Volume per atom, density and formation energy across crystals of space group Pmn2_1

Let me start with what is in the table: 14 crystals of space group Pmn2_1 and their volume per atom, density and formation energy, each value from a CP2K calculation with LDA.

```
crystal    volume per atom (Å³)  density (g/cm³)  formation energy (eV/atom)
Mg2TeS                   27.174              3.2                     -1.0881
GaAlP2                   19.864              3.3                     -0.5313
GaAlN2                   10.688              4.8                     -1.2912
Ga2PN                    15.038              5.1                     -0.3949
InAlSb2                  30.865              5.2                     -0.1339
SiGe7                    21.473              5.2                      0.0253
TiGeO4                    9.587              5.3                     -2.6913
Cd2SeS                   25.904              5.4                     -0.5967
GaInSb2                  30.693              5.8                     -0.1004
In2TeS                   26.808              6.0                     -0.4291
Zr2SiGe                  17.387              6.8                     -0.9516
FeTeSe                   18.066              8.0                     -0.2645
LaIn2BiO6                13.631              8.2                     -2.1311
CuAg2Sn                  16.422             10.1                      0.0500
```

- Knowing the density of one of these crystals wouldn't let us guess its formation energy with any confidence.
- Similar density doesn't mean similar formation energy, as TiGeO4 (5.3 g/cm³) and Cd2SeS (5.4 g/cm³) show with a formation energy of -2.6913 eV/atom and -0.5967 eV/atom respectively.
- Nothing in the table has a density above that of CuAg2Sn, 10.1 g/cm³, or below that of Mg2TeS, 3.2 g/cm³.
- Split the table into the 3 crystals that contain aluminium and the others, and the mean density is 4.4 g/cm³ for the first group and 6.3 g/cm³ for the second.